Calculated values of the formation energy and effective hole mass follow for 9 crystals that contain oxygen. The method is PBEsol, and the program is the unnamed code. Unlike the other columns, the mean atomic mass is fixed by the chemical formula.

| crystal | mean atomic mass (u) | formation energy (eV/atom) | hole mass (mₑ) |
|---|---|---|---|
| Al3Si5N9O (Pbcm) | 20.19 | −1.1745 | 1.27 |
| YAlO3 (Imma) | 32.78 | −3.4007 | 0.97 |
| SrSc2ZrO6 (Pmc2_1) | 36.48 | −3.4227 | 1.61 |
| HfTi3O8 (Cm) | 37.51 | −3.2120 | 1.36 |
| Li2NbBiO6 (R3) | 41.18 | −1.8782 | 2.10 |
| MoSnO5 (Pmc2_1) | 42.09 | −1.6196 | 3.93 |
| LaAl2BiO6 (P4/nbm) | 49.78 | −2.7677 | 1.02 |
| LaAl2BiO6 (P-3m1) | 49.78 | −2.5410 | 1.91 |
| Cu8SeO3 (F-43m) | 52.94 | −0.1336 | 0.40 |

The effective hole mass ranges from 0.40 mₑ for Cu8SeO3 to 3.93 mₑ for MoSnO5. No clear connection between the mean atomic mass and the effective hole mass can be seen here.